For 11 films with (010) faces, the mean nearest-neighbour distance and surface energy were calculated with MACE-MPA-0 using MACE, and the results are collected in the table below.

```
crystal         crystal structure    film  mean nearest-neighbour distance (Å)  surface energy (J/m²)
SiGeSn2O8(010)               Cmm2   9.6 Å                                 1.85                   0.93
Li2ZrO3(010)                 C2/c   4.5 Å                                 2.05                   2.27
FeCoB(010)                   Pbcm   7.5 Å                                 2.06                   3.24
HfNbN2(010)                  C2/m   7.7 Å                                 2.15                   2.00
La2LuYO6(010)                  Cm   3.8 Å                                 2.18                   0.89
CoNiSi2(010)               Pmc2_1  17.5 Å                                 2.27                   2.96
CoNiSiGe(010)              P2_1/m   9.8 Å                                 2.28                   1.69
YScInN3(010)                 Imm2   7.1 Å                                 2.29                   1.00
InPtSn(010)                  Pmmn   6.8 Å                                 2.76                   0.68
Y2GaSn2As(010)               Amm2   4.4 Å                                 2.90                   0.73
Ba2SiGe(010)                 Amm2   7.5 Å                                 2.98                   0.67
```

The surface energy and the mean nearest-neighbour distance broadly move in opposite directions: entries whose surface energy is higher mostly have a mean nearest-neighbour distance that is smaller. An exception is CoNiSi2(010) compared with SiGeSn2O8(010): although the surface energy of CoNiSi2(010) is higher (2.96 J/m² against 0.93 J/m²), its mean nearest-neighbour distance is larger (2.27 Å against 1.85 Å).

Of the crystals listed, FeCoB(010) has the highest surface energy, at 3.24 J/m², and Ba2SiGe(010) the lowest surface energy, at 0.67 J/m². A mean surface energy of 2.63 J/m² is found for the 3 crystals that contain cobalt, and one of 1.15 J/m² for those that do not.